The values in the following table are the electron affinity, minimum direct gap and ionisation energy of 17 films with (100) faces. I obtained them from HSE06@PBE calculations carried out in GPAW. Before these calculations I relaxed the crystal structures with a different method, r2SCAN.

| crystal | crystal structure | film | electron affinity (eV) | minimum direct gap (eV) | ionisation energy (eV) |
|---|---|---|---|---|---|
| Ga6Sb2AsP3(100) | C2 | 18.4 Å | 3.9 | 1.31 | 5.183 |
| Cs2PdI6(100) | I4/mmm | 13.3 Å | 5.2 | 1.32 | 6.545 |
| Si3Sn(100) | Pmn2_1 | 10.1 Å, H-capped | 3.4 | 1.57 | 4.937 |
| LaHS(100) | P4/nmm | 12.2 Å | 2.6 | 1.70 | 4.261 |
| SiGe3(100) | C2/m | 6.5 Å, H-capped | 3.2 | 1.76 | 4.972 |
| Cd2TeSe(100) | Pmn2_1 | 8.9 Å | 3.9 | 2.07 | 5.977 |
| In2O3(100) | C2/m | 17.4 Å | 5.3 | 2.11 | 7.438 |
| SiGe5(100) | I-4m2 | 6.0 Å, H-capped | 2.8 | 2.14 | 4.943 |
| Al2BAsP2(100) | I-4m2 | 3.6 Å | 3.1 | 2.55 | 5.633 |
| SiGe2(100) | Imma | 4.0 Å, H-capped | 2.5 | 2.86 | 5.326 |
| ZnO(100) | P4_2/mnm | 5.5 Å | 3.6 | 3.27 | 6.860 |
| Si3Ge(100) | Pmn2_1 | 3.9 Å, H-capped | 2.3 | 4.04 | 6.002 |
| GeSnO4(100) | P-42_1m | 4.6 Å | 5.4 | 4.37 | 9.745 |
| LiC(100) | Immm | 5.4 Å | 2.2 | 4.64 | 6.787 |
| YClO(100) | P4/nmm | 5.8 Å | 1.8 | 5.45 | 7.131 |
| HfO2(100) | P4_2/nmc | 3.5 Å | 1.6 | 5.75 | 7.299 |
| CO2(100) | P4_12_12 | 6.0 Å | 2.7 | 7.05 | 9.614 |

I see a general tendency for the minimum direct gap to be larger in crystals whose ionisation energy is higher. Compare Cs2PdI6(100) and SiGe5(100). Although the ionisation energy of Cs2PdI6(100) (6.545 eV) is higher than that of SiGe5(100) (4.943 eV), the minimum direct gap of Cs2PdI6(100) (1.32 eV) is smaller than that of SiGe5(100) (2.14 eV). A mean minimum direct gap of 4.67 eV for the 6 crystals that contain oxygen stands against a mean of 2.36 eV for all others. A near match in ionisation energy (7.438 eV for In2O3(100), 7.299 eV for HfO2(100)) does not bring a match in minimum direct gap, which is 2.11 eV and 5.75 eV respectively. Of the crystals listed, CO2(100) has the largest minimum direct gap, 7.05 eV, and Ga6Sb2AsP3(100) the smallest, 1.31 eV.